We calculated maximum gap near the Fermi level and substitution energy for 14 lanthanum-doped crystals that contain oxygen. The method was PBE, and the program was VASP 6.6.1.

| crystal | crystal structure | defect | max. gap near the Fermi level (eV) | substitution energy (eV) |
|---|---|---|---|---|
| BaZrO3 | I4/mcm | La-doped, cell of 30 atoms | 3.19 | 3.72 |
| Mg2Zr3O8 | P6_3mc | La-doped, cell of 26 atoms | 2.95 | 3.41 |
| Hf3TiO8 | I-42m | La-doped, cell of 24 atoms | 3.45 | 2.79 |
| HfO2 | P4_2/nmc | La-doped, +0.75% biaxial strain in the (001) plane, cell of 24 atoms | 4.59 | 2.70 |
| Sr2ZrHfO6 | I4/m | La-doped, cell of 40 atoms | 3.91 | 0.63 |
| Y2O3 | Ia-3 | La-doped, cell of 40 atoms | 4.12 | 0.57 |
| MgZn2O3 | Cmc2_1 | La-doped, cell of 24 atoms | 1.21 | 0.15 |
| ScTaO4 | C2/c | La-doped, cell of 24 atoms | 3.74 | 0.04 |
| MgZnO2 | P-4m2 | La-doped, +2% biaxial strain in the (001) plane, cell of 32 atoms | 1.87 | -0.03 |
| Mg2ZnCdO4 | Cm | La-doped, cell of 32 atoms | 0.97 | -0.73 |
| SrTiO3 | cubic perovskite | La-doped, cell of 40 atoms | 2.02 | -1.12 |
| SrCaTi2O6 | I-42m | La-doped, cell of 40 atoms | 2.29 | -1.16 |
| Zn2CdO3 | P3m1 | La-doped, cell of 24 atoms | 0.40 | -4.47 |
| ZnCdO2 | P3m1 | La-doped, cell of 36 atoms | 0.26 | -4.91 |

The maximum gap near the Fermi level ranges from 0.26 eV for La-doped ZnCdO2 to 4.59 eV for La-doped HfO2. On the whole, the substitution energy follows the maximum gap near the Fermi level upward.

La-doped Y2O3 and La-doped BaZrO3 go against the tendency. The maximum gap near the Fermi level is larger for La-doped Y2O3, at 4.12 eV against 3.19 eV. Its substitution energy is still lower, at 0.57 eV against 3.72 eV. The 3 crystals that contain cadmium have a mean maximum gap near the Fermi level of 0.54 eV. The others average 3.03 eV. The defects are neutral. Their energies are for atoms exchanged with the pure elements.